Calculations with PBEsol in the unnamed plane-wave code gave the density of states near the Fermi level and maximum shift of a host atom of 15 point defects in crystals that contain tungsten shown in the table.

| crystal | crystal structure | defect | DOS within 0.4 eV of the Fermi level (states/eV per atom) | max. shift of a host atom (Å) |
|---|---|---|---|---|
| W2Si3Ge | Cmmm | H interstitial, cell of 25 atoms | 0.170 | 0.135 |
| TaWN2 | P-6m2 | W vacancy, cell of 35 atoms | 0.190 | 0.122 |
| TaWSi4 | C2/m | Si-on-W antisite, cell of 36 atoms | 0.234 | 0.080 |
| TaW2Si6 | C2/m | W vacancy, cell of 26 atoms | 0.259 | 0.114 |
| WMo7N8 | Pmm2 | Mo vacancy (site 5 of 5), cell of 31 atoms | 0.385 | 0.096 |
| TaWMoP3 | P3m1 | W vacancy, cell of 23 atoms | 0.394 | 0.091 |
| WSiC2 | P6_3mc | W-on-Si antisite, cell of 32 atoms | 0.402 | 0.142 |
| NbW3 | P4/mmm | Nb-on-W antisite (next to 8 W), cell of 32 atoms | 0.432 | 0.017 |
| W2MoN3 | P-6m2 | W vacancy, +2% biaxial strain in the (0001) plane, cell of 23 atoms | 0.461 | 0.115 |
| Cr2WP3 | P-6m2 | W-on-Cr antisite, cell of 24 atoms | 0.525 | 0.072 |
| TaW5Mo2 | Pm | W vacancy (next to 2 Mo, 2 Ta and 4 W), cell of 31 atoms | 0.542 | 0.087 |
| V3Al2WC2 | P3m1 | W-on-Al antisite (next to 6 Al and 6 V), cell of 32 atoms | 0.569 | 0.023 |
| Ti2WMoH2 | Cm | W-on-Mo antisite, cell of 24 atoms | 0.611 | 0.033 |
| W5Ge3 | P6_3/mcm | Ge vacancy, cell of 31 atoms | 0.649 | 0.306 |
| Ta8W | I4/mmm | O interstitial, cell of 28 atoms | 0.990 | 0.380 |

The largest maximum shift of a host atom in the table is that of the O interstitial in Ta8W (0.380 Å), the smallest that of the Nb-on-W antisite in NbW3 (0.017 Å). No clear dependence of maximum shift of a host atom on density of states near the Fermi level is apparent in these data.